For 11 crystals of two elements, band gaps were calculated with PBEsol+D3(BJ) in VASP 6.6.1. The table sums up what came out. Before these calculations, the structures were relaxed with a different method, HSE06+D3. The mean atomic mass in the table is not a calculated result. It follows directly from the formula.

```json
[
  {"crystal": "CF4 (C2/c)", "mean atomic mass (u)": 18, "band gap (eV)": 9.380},
  {"crystal": "SiF4 (C2/c)", "mean atomic mass (u)": 21, "band gap (eV)": 7.864},
  {"crystal": "CO2 (Pnma)", "mean atomic mass (u)": 15, "band gap (eV)": 6.581},
  {"crystal": "GeF4 (C2/c)", "mean atomic mass (u)": 30, "band gap (eV)": 5.810},
  {"crystal": "CS2 (Pnma)", "mean atomic mass (u)": 25, "band gap (eV)": 3.152},
  {"crystal": "Se2C (Pnma)", "mean atomic mass (u)": 57, "band gap (eV)": 2.375},
  {"crystal": "SnS2 (R-3m)", "mean atomic mass (u)": 61, "band gap (eV)": 1.459},
  {"crystal": "Sb2S3 (Pnma)", "mean atomic mass (u)": 68, "band gap (eV)": 1.237},
  {"crystal": "PbF4 (C2/c)", "mean atomic mass (u)": 57, "band gap (eV)": 1.082},
  {"crystal": "Te2C (Pnma)", "mean atomic mass (u)": 89, "band gap (eV)": 1.016},
  {"crystal": "InSe (P6_3/mmc)", "mean atomic mass (u)": 97, "band gap (eV)": 0.394}
]
```

The largest band gap in the table belongs to CF4, at 9.380 eV, and the smallest to InSe, at 0.394 eV. In most cases a higher mean atomic mass goes along with a smaller band gap. SnS2 goes against this: its mean atomic mass is higher than that of PbF4 (61 u against 57 u), yet its band gap is larger (1.459 eV against 1.082 eV). For CF4 9.380 eV, SiF4 7.864 eV, GeF4 5.810 eV, with one element stepping down the periodic table, the band gap goes down at every step.